Using VASP with HSE06, we calculated the distance to the site's neighbours and maximum atomic spin moment of 6 point defects in crystals that contain selenium, and the results are collected in the table.

```
crystal	crystal structure	defect	mean distance to neighbours (Å)	max. spin moment of an atom (μB)
MgSe	wurtzite	Bi-doped, cell of 72 atoms	2.83	0.35
MgZnSe2	Cm	Ni-doped, +0.8% biaxial strain in the (10-10) plane, cell of 32 atoms	2.46	1.62
PbSe	rock salt	Cr-doped, cell of 54 atoms	2.82	3.72
InAgSe2	I-42d	As-doped, cell of 40 atoms	2.61	0.26
MgPSe3	–	12.5% Si, sheet	2.24	0.13
Ag2WSe4	–	Ta-doped, sheet, cell of 28 atoms	2.42	0.07
```

Crystals with a larger distance to the site's neighbours mostly have a larger maximum atomic spin moment as well, though not without exceptions. For Bi-doped MgSe (distance to the site's neighbours 2.83 Å, maximum atomic spin moment 0.35 μB) and Ni-doped MgZnSe2 (distance to the site's neighbours 2.46 Å, maximum atomic spin moment 1.62 μB), the tendency fails: the larger distance to the site's neighbours belongs to Bi-doped MgSe, yet its maximum atomic spin moment is smaller.